# Results for crystals of space group R3m that contain phosphorus: minimum optical phonon frequency, longitudinal speed of sound and Young's modulus

This table holds calculated minimum optical phonon frequency, longitudinal speed of sound and Young's modulus for 11 crystals of space group R3m that contain phosphorus. The calculations used PBEsol and were run in the unnamed plane-wave code.

| crystal | min. optical phonon at Γ (cm⁻¹) | longitudinal speed of sound (km/s) | Young's modulus (GPa) |
|---|---|---|---|
| Ga4In3P7 | 36 | 5.40 | 105 |
| In5As3P2 | 32 | 4.29 | 74 |
| Rb4CdAsP | 35 | 2.71 | 18 |
| AlGaPN | 120 | 7.07 | 152 |
| AlGa4P5 | 56 | 6.37 | 128 |
| GaBP2 | 124 | 7.60 | 194 |
| AlInP2 | 75 | 5.84 | 97 |
| Al4GaAsP4 | 56 | 6.93 | 116 |
| ZnSnAsP | 53 | 4.54 | 83 |
| Al3In2AsP4 | 42 | 5.83 | 98 |
| GaIn4P5 | 39 | 4.97 | 89 |

Of the crystals in the table, GaBP2 has the highest Young's modulus, at 194 GPa, and Rb4CdAsP has the lowest Young's modulus, at 18 GPa. The Young's modulus and the longitudinal speed of sound tend to move together in this set: crystals with a higher Young's modulus usually have a higher longitudinal speed of sound.

Against this trend, Ga4In3P7 has a longitudinal speed of sound of 5.40 km/s, which is lower than the 5.84 km/s of AlInP2, although its Young's modulus of 105 GPa is higher than the 97 GPa of AlInP2. I split the table into the 6 crystals that contain gallium and the others. The mean Young's modulus is 131 GPa in the first group and 74 GPa in the second.